## Data set: band gaps of crystals of space group R-3

The table below gives calculated band gaps for 10 crystals of space group R-3, obtained with r2SCAN as implemented in VASP. Before these calculations, all geometries had been optimised using PBEsol. Unlike the other columns, the mean atomic mass comes straight from the composition and involves no calculation of the crystal.

\begin{tabular}{lrr}
\hline
crystal & mean atomic mass (u) & band gap (eV) \\
\hline
SiPbB2O6 & 35.3 & 5.029 \\
GePbB2O6 & 39.7 & 4.297 \\
SnPbB2O6 & 44.4 & 3.939 \\
CdTiO3 & 41.7 & 3.543 \\
MgTiB2O6 & 19.0 & 3.373 \\
In6WO12 & 56.0 & 2.713 \\
WTeO6 & 50.9 & 2.346 \\
Ba2Hf7Se16 & 111.5 & 1.400 \\
AlGaSe3 & 66.7 & 0.627 \\
Ta3Se8 & 106.8 & 0.000 \\
\hline
\end{tabular}

In most cases, the entries with a larger band gap are those with a lower mean atomic mass. GePbB2O6 and MgTiB2O6 go against this tendency. The band gap of GePbB2O6 is larger (4.297 eV compared with 3.373 eV), but its mean atomic mass, at 39.7 u, is higher than the 19.0 u of MgTiB2O6. Taking only the 3 crystals that contain selenium, the mean band gap comes to 0.676 eV. The other crystals give a mean of 3.606 eV.